The density of states near the Fermi level and work function of films that contain silicon from calculation

The calculations used PBEsol as implemented in VASP 6.6.1. They were carried out for 11 films that contain silicon. The table gives the resulting density of states near the Fermi level and work function. Before these calculations, all structures were relaxed with PBE.

```
crystal          crystal structure                     film  DOS within 0.2 eV of the Fermi level (states/eV per atom)  work function (eV)
CaAlSi(11-20)                    –  10 Å, Ca at the surface                                                      0.467                4.12
PtW2Si2Ge(110)                   –   9 Å, Pt at the surface                                                      0.658                5.07
MoSi(001)                    P2_13                    9.8 Å                                                      0.726                4.20
TiVSi4(001)                   P2/c                    8.1 Å                                                      0.649                4.21
TiNbSi2Ge2(100)                 C2                    4.3 Å                                                      0.498                4.51
CaSi2(11-20)             CdI2 type                    5.8 Å                                                      0.506                4.05
CoPtSi4(11-20)                R-3m                    5.9 Å                                                      0.484                4.95
Ni2Si(110)            antifluorite                    9.4 Å                                                      0.528                4.98
MnSi(001)                    P2_13                    9.1 Å                                                      0.575                4.32
Ni2SiGe(010)                Pmc2_1                    5.7 Å                                                      0.645                4.49
Si2GeC(11-20)                  R3m                    6.9 Å                                                      0.291                4.53
```

Sorted by work function, the table starts with CaSi2(11-20) at 4.05 eV. It ends with PtW2Si2Ge(110) at 5.07 eV. In this table, the work function does not follow the density of states near the Fermi level in any clear way.